The table lists the elastic constant C33, elastic constant C44, maximum zone-centre phonon frequency without LO shift and Young's modulus of 16 crystals that contain beryllium, as calculated at the PET-MAD-S 1.6 level with UPET 0.3.1.

| crystal | structure | C33 (GPa) | C44 (GPa) | max. phonon at Γ, no LO shift (cm⁻¹) | Young's modulus (GPa) |
|---|---|---|---|---|---|
| Be5TeS4 | I-4m2 | 133.97 | 72.99 | 633.79 | 137.9 |
| Be2GaCuS4 | I-42m | 133.19 | 65.16 | 563.32 | 121.6 |
| Be4CdS5 | R3m | 206.71 | 37.94 | 658.21 | 120.0 |
| BeGeAs2 | R3m | 141.41 | 44.00 | 525.14 | 118.4 |
| BeGeAs2 | P3m1 | 155.22 | 37.38 | 524.72 | 114.7 |
| Zn2Be2SeS3 | P3m1 | 171.76 | 38.78 | 623.64 | 109.8 |
| Be4CdSe2S3 | R3m | 178.61 | 35.26 | 644.46 | 108.3 |
| BeSnAs2 | R3m | 130.29 | 34.33 | 456.65 | 98.7 |
| BePbAs2 | R3m | 124.40 | 29.48 | 425.18 | 85.9 |
| BeHgSn2As4 | I-4 | 89.58 | 42.30 | 482.65 | 80.5 |
| BeCuSn2As4 | I-4 | 94.56 | 42.06 | 494.79 | 77.1 |
| BeAg2GeS4 | I-42m | 117.18 | 29.81 | 561.91 | 70.2 |
| Be2Cd2Te3Se | R3m | 105.45 | 20.51 | 516.05 | 59.3 |
| BeAgSb | P6_3mc | 92.26 | 16.13 | 432.05 | 48.3 |
| BeInAs | P6_3/mmc | 29.74 | 5.23 | 588.45 | 42.7 |
| BeCd3SeS3 | P3m1 | 127.77 | 15.53 | 546.08 | 35.8 |

Crystals with a higher elastic constant C44 tend to have a higher Young's modulus as well. Not every pair fits. For BeHgSn2As4 the elastic constant C44 is 42.30 GPa and the Young's modulus is 80.5 GPa. For BeGeAs2 (P3m1) they are 37.38 GPa and 114.7 GPa. The Young's modulus of BeHgSn2As4 is lower, although its elastic constant C44 is higher.